Films that contain aluminium and their calculated minimum direct gap and electron affinity

Let's start with the table. It holds the minimum direct gap and electron affinity of 6 films that contain aluminium, all computed with PBE+D3(BJ) in SIESTA 5.4.2. Before any of this, the structures had already been relaxed with LDA.

| crystal | crystal structure | film | minimum direct gap (eV) | electron affinity (eV) |
|---|---|---|---|---|
| AlGaO3(11-20) | R3c | 9.7 Å | 2.4 | 4.584 |
| AlB3As2P2(11-20) | R3m | 6.8 Å | 1.0 | 4.520 |
| Al3GaSbAs3(010) | Cm | 8.1 Å | 1.3 | 4.034 |
| Al3In2As3P2(11-20) | R3m | 8.1 Å | 1.5 | 3.991 |
| AlP(10-10) | wurtzite | 6.6 Å | 2.2 | 3.800 |
| AlAs(10-10) | wurtzite | 6.9 Å | 1.9 | 3.672 |

Sorting by minimum direct gap tells you little about the electron affinity. The two don't follow each other in any obvious way in this set. If you scan the electron affinity column, the top value belongs to AlGaO3(11-20) with 4.584 eV and the bottom value to AlAs(10-10) with 3.672 eV.